Below are the change in volume per atom and distance to the site's neighbours for 15 point defects in crystals that contain copper. All values are my own calculations, done with PET-OMAD-S in UPET.

```json
[
  {"crystal": "CaCuP", "crystal structure": "P6_3/mmc", "defect": "12.5% Ge", "change in volume (%)": 1.51, "mean distance to neighbours (Å)": 2.36},
  {"crystal": "CdCu2GeTe4", "crystal structure": "I-42m", "defect": "12.5% Bi", "change in volume (%)": 0.72, "mean distance to neighbours (Å)": 2.69},
  {"crystal": "InCuSe2", "crystal structure": "I-42d", "defect": "12.5% Sn, +1.5% biaxial strain in the (001) plane", "change in volume (%)": 0.58, "mean distance to neighbours (Å)": 2.70},
  {"crystal": "GaCuTe2", "crystal structure": "I-42d", "defect": "25% Ge", "change in volume (%)": 1.54, "mean distance to neighbours (Å)": 2.74},
  {"crystal": "SrCuAs", "crystal structure": "P6_3/mmc", "defect": "6.25% Sn", "change in volume (%)": 1.21, "mean distance to neighbours (Å)": 2.54},
  {"crystal": "Ca2CuGe", "crystal structure": "Amm2", "defect": "16.7% Cd", "change in volume (%)": 2.12, "mean distance to neighbours (Å)": 2.72},
  {"crystal": "Al4NiCu3", "crystal structure": "P4/mmm", "defect": "12.5% In", "change in volume (%)": 3.17, "mean distance to neighbours (Å)": 2.80},
  {"crystal": "CuSn", "crystal structure": "NiAs type", "defect": "25% In", "change in volume (%)": -0.22, "mean distance to neighbours (Å)": 2.68},
  {"crystal": "Al6Cu3IrRu4", "crystal structure": "Amm2", "defect": "16.7% Sn", "change in volume (%)": 5.92, "mean distance to neighbours (Å)": 2.74},
  {"crystal": "Cu3Ag3Sn2", "crystal structure": "Pm", "defect": "8.33% Ni", "change in volume (%)": -1.64, "mean distance to neighbours (Å)": 2.80},
  {"crystal": "CuS", "crystal structure": "P6_3/mmc", "defect": "16.7% Ag", "change in volume (%)": 5.31, "mean distance to neighbours (Å)": 2.22},
  {"crystal": "CuAu3Sn4", "crystal structure": "P2/m", "defect": "16.7% Ga", "change in volume (%)": 0.48, "mean distance to neighbours (Å)": 2.80},
  {"crystal": "AlGaCu2Se4", "crystal structure": "I-4", "defect": "As-doped, cell of 32 atoms", "change in volume (%)": -0.04, "mean distance to neighbours (Å)": 2.35},
  {"crystal": "CuIrMo6", "crystal structure": "P4/mmm", "defect": "16.7% W", "change in volume (%)": 0.26, "mean distance to neighbours (Å)": 2.77},
  {"crystal": "MgCu2O3", "crystal structure": "Pmmn", "defect": "16.7% F", "change in volume (%)": 3.84, "mean distance to neighbours (Å)": 2.25}
]
```

Al6Cu3IrRu4 with 16.7% Sn has the largest change in volume per atom in the table, 5.92 %, and Cu3Ag3Sn2 with 8.33% Ni has the smallest change in volume per atom, -1.64 %. Set side by side, the changes in volume per atom and distances to the site's neighbours of these crystals show no clear pattern. Mean change in volume per atom: -0.46 % for the 3 crystals that contain tin, 2.18 % for the others.